This table covers 17 crystals that contain calcium. The mean nearest-neighbour distance and density shown for each were computed with PET-OMat-S, and the runs were done in UPET 0.3.1.

```
crystal              mean nearest-neighbour distance (Å)  density (g/cm³)
CaGa2Sb2 (R-3m)                                   2.7406              4.9
CaMo6S8 (R-3)                                     2.4404              5.2
Ca2MgCdPd (Imm2)                                  2.9380              4.1
Ca3LiMgB3N6 (R-3m)                                1.7316              2.6
Rb2CaSnBrCl5 (Amm2)                               2.9078              2.8
CaZrO3 (Pnma)                                     2.1249              4.2
SrCaLi2H6 (P4/mmm)                                1.9951              2.4
Ca4Bi2O (I4/mmm)                                  2.7277              5.2
CaCoO2 (P4/mmm)                                   2.1056              4.4
Ca2CdGe (Fmmm)                                    3.1496              4.3
CaCu5 (P6/mmm)                                    2.5730              6.5
CaMgH4 (P2_1/m)                                   2.0221              1.8
Ca2SeS (P4/mmm)                                   2.9228              3.2
Ca4GeN4 (P2_1/c)                                  2.1350              3.4
CaIn (CsCl type)                                  3.3493              4.4
CaMg14Nb (P-6m2)                                  3.0753              2.1
CaNiGeH (P4/nmm)                                  2.3346              4.7
```

The mean nearest-neighbour distance is largest for CaIn, with 3.3493 Å, and smallest for Ca3LiMgB3N6, with 1.7316 Å. Sorting the crystals by mean nearest-neighbour distance does not put them in any recognizable order of density.

Whether all of these crystals can actually be made is not something these calculations tell us. Some exist only on paper.